For 8 films that contain arsenic, the band gap, electron affinity and ionisation energy were calculated with HSE06@PBE using GPAW 26.7.0, and the results are collected below. All calculations start from structures that had already been relaxed with r2SCAN.

```
crystal,crystal structure,film,band gap (eV),electron affinity (eV),ionisation energy (eV)
GaAs(110),zinc blende,6.0 Å,0.9,4.5,5.39
AlGaInAs3(11-20),P3m1,6.2 Å,1.0,4.5,5.52
Al2GaAsP2(11-20),P3m1,5.9 Å,1.1,4.8,5.92
AlInAs2(100),Pmn2_1,6.2 Å,1.2,4.4,5.60
Ga2InAs3(010),Cmc2_1,7.1 Å,1.7,3.6,5.30
Al2AsP(110),Pmn2_1,13.6 Å,2.3,3.6,5.90
Ga3AlAs4(11-20),P3m1,4.0 Å,2.6,3.4,5.98
GaAlAs2(11-20),P3m1,4.0 Å,2.6,3.4,6.03
```

The ionisation energy ranges from 5.30 eV for Ga2InAs3(010) up to 6.03 eV for GaAlAs2(11-20). Crystals with a higher ionisation energy mostly have a larger band gap as well. AlGaInAs3(11-20) and Ga2InAs3(010) go against this: AlGaInAs3(11-20) has an ionisation energy of 5.52 eV and Ga2InAs3(010) one of 5.30 eV, but the band gap is 1.0 eV for AlGaInAs3(11-20) and 1.7 eV for Ga2InAs3(010), so that of AlGaInAs3(11-20) is smaller.